Table of shear modulus, Poisson's ratio, transverse speed of sound and Grüneisen parameter for crystals of space group Im-3m

I ran PET-OMAD-S calculations in UPET for 12 crystals of space group Im-3m and collected their shear modulus, Poisson's ratio, transverse speed of sound and Grüneisen parameter in the table below.

| crystal | shear modulus (GPa) | Poisson's ratio | transverse speed of sound (km/s) | Grüneisen parameter at 300 K |
|---|---|---|---|---|
| Al4Co3Ru | 120.87 | 0.23 | 4.216 | 1.642 |
| Ti3Ru4Si | 128.92 | 0.26 | 3.824 | 1.841 |
| ScAl3Ir4 | 114.68 | 0.27 | 2.943 | 1.839 |
| TiRu4Si3 | 127.09 | 0.28 | 3.798 | 2.097 |
| RuOs3Si4 | 128.48 | 0.30 | 3.149 | 2.409 |
| Ru3OsSi4 | 117.66 | 0.30 | 3.406 | 2.433 |
| Sc4Cu3Ru | 45.16 | 0.31 | 2.744 | 1.638 |
| Ti4Be3Ru | 60.69 | 0.32 | 3.450 | 1.415 |
| Sc4Ag3Rh | 37.83 | 0.33 | 2.351 | 2.144 |
| Li3ScPd4 | 33.05 | 0.34 | 2.129 | 1.874 |
| Sc4AgRh3 | 40.04 | 0.36 | 2.331 | 1.884 |
| Al4Ni3Pt | 51.90 | 0.36 | 2.556 | 2.223 |

- In general, a higher transverse speed of sound goes with a higher shear modulus in this set, with some exceptions.
- Not every crystal fits. Compared with RuOs3Si4, Al4Co3Ru has a higher transverse speed of sound (4.216 km/s versus 3.149 km/s) but a lower shear modulus (120.87 GPa versus 128.48 GPa).
- Taking only the 4 crystals that contain silicon, I get a mean shear modulus of 125.54 GPa, compared with 63.03 GPa for all other entries.
- With values of 3.406 km/s and 3.450 km/s, Ru3OsSi4 and Ti4Be3Ru are almost equal in transverse speed of sound, yet their shear modulus differs clearly: 117.66 GPa against 60.69 GPa.
- No crystal in the table exceeds Ti3Ru4Si in shear modulus (128.92 GPa), and none falls below Li3ScPd4 (33.05 GPa).